**Band gap and mean nearest-neighbour distance for a set of crystals of space group C2/c**

SIESTA 5.4.2 was used to compute the band gap and mean nearest-neighbour distance of 15 crystals of space group C2/c with LDA. The table collects the results. The mean atomic mass is not a calculated result. It follows directly from each formula.

| crystal | band gap (eV) | mean atomic mass (u) | mean nearest-neighbour distance (Å) |
|---|---|---|---|
| LiMgBO3 | 4.9 | 15 | 1.600 |
| AuSb4 | 0.0 | 137 | 2.808 |
| NaMgBO3 | 3.9 | 18 | 1.672 |
| SnF4 | 2.3 | 39 | 2.050 |
| HfTi2N3 | 0.0 | 53 | 2.117 |
| Sc2AlN3 | 0.4 | 26 | 2.112 |
| SbO2 | 2.0 | 51 | 2.027 |
| MgGeO3 | 2.5 | 29 | 1.806 |
| Ta2O5 | 3.1 | 63 | 1.888 |
| TiTaNbN3 | 0.0 | 61 | 2.115 |
| ZrTi2N3 | 0.0 | 38 | 2.111 |
| Sn3TeSe2 | 0.0 | 107 | 2.980 |
| Sc2GaN3 | 0.8 | 34 | 2.163 |
| Pd3Ir | 0.0 | 128 | 2.660 |
| BiO2 | 0.7 | 80 | 2.144 |

Group the crystals by whether they contain magnesium. The 3 that do have a mean band gap of 3.8 eV. The others have 0.8 eV. As a rule, the band gap goes down as the mean nearest-neighbour distance goes up. It is a tendency, not a law. The tendency does not hold for Sc2GaN3 and ZrTi2N3. With 2.163 Å against 2.111 Å, Sc2GaN3 has the larger mean nearest-neighbour distance, but with 0.8 eV against 0.0 eV, its band gap is larger.